The following table covers 14 point defects in crystals that contain antimony. The distance to the site's neighbours and change in volume per atom given there were calculated in Quantum ESPRESSO 7.5 with PBEsol.

```
crystal      crystal structure                      defect  mean distance to neighbours (Å)  change in volume (%)
Ga6InSb7                  Imm2                    14.3% Se                           2.5610                 -0.85
AlGaSbP                   P3m1                      25% Hg                           2.6517                  0.72
Al2In4Sb3P3               P3m1  Zn-doped, cell of 36 atoms                           2.5887                 -0.78
Al3Ga4SbAs6              I-4m2                     16.7% C                           2.1211                 -8.60
ScNiSb            half-Heusler                    12.5% Ag                           2.7363                  2.65
AlSb                  wurtzite                      25% Ge                           2.6684                  1.48
Na3Sb                 P6_3/mmc  Sr-doped, cell of 24 atoms                           3.5031                  3.47
In5SbP4                  I-4m2                       25% S                           2.6131                  2.51
Ga2In4Sb3P3               P3m1                      25% Ti                           2.4556                 -0.16
Nb6AlSb                   Pm-3                      25% Pb                           2.9851                  1.25
Al4Sb3As                 P-43m  Te-doped, cell of 32 atoms                           2.7321                  0.33
BaSrVSbO6                F-43m  Rb-doped, cell of 40 atoms                           2.9314                 -0.29
BaCdSbF                 P4/nmm                      25% Si                           2.7231                 -2.12
GaIn2SbP2                 P3m1  Fe-doped, cell of 24 atoms                           2.3381                 -2.36
```

The change in volume per atom ranges from -8.60 % for Al3Ga4SbAs6 with 16.7% C to 3.47 % for Sr-doped Na3Sb. The change in volume per atom and the distance to the site's neighbours tend to rise together: crystals with a larger change in volume per atom mostly show a larger distance to the site's neighbours. This does not hold for In5SbP4 with 25% S and Rb-doped BaSrVSbO6. The change in volume per atom of In5SbP4 with 25% S is larger, at 2.51 % against -0.29 %, but its distance to the site's neighbours is smaller, at 2.6131 Å against 2.9314 Å. Comparing Ga2In4Sb3P3 with 25% Ti with BaCdSbF with 25% Si gives a further counterexample: the change in volume per atom is -0.16 % for Ga2In4Sb3P3 with 25% Ti and -2.12 % for BaCdSbF with 25% Si, whereas the distance to the site's neighbours is 2.4556 Å for Ga2In4Sb3P3 with 25% Ti and 2.7231 Å for BaCdSbF with 25% Si, so the distance to the site's neighbours of Ga2In4Sb3P3 with 25% Ti is smaller despite its larger change in volume per atom. Of the crystals in the table, 5 contain gallium. Their mean change in volume per atom is -2.25 %, while that of the others is 0.94 %.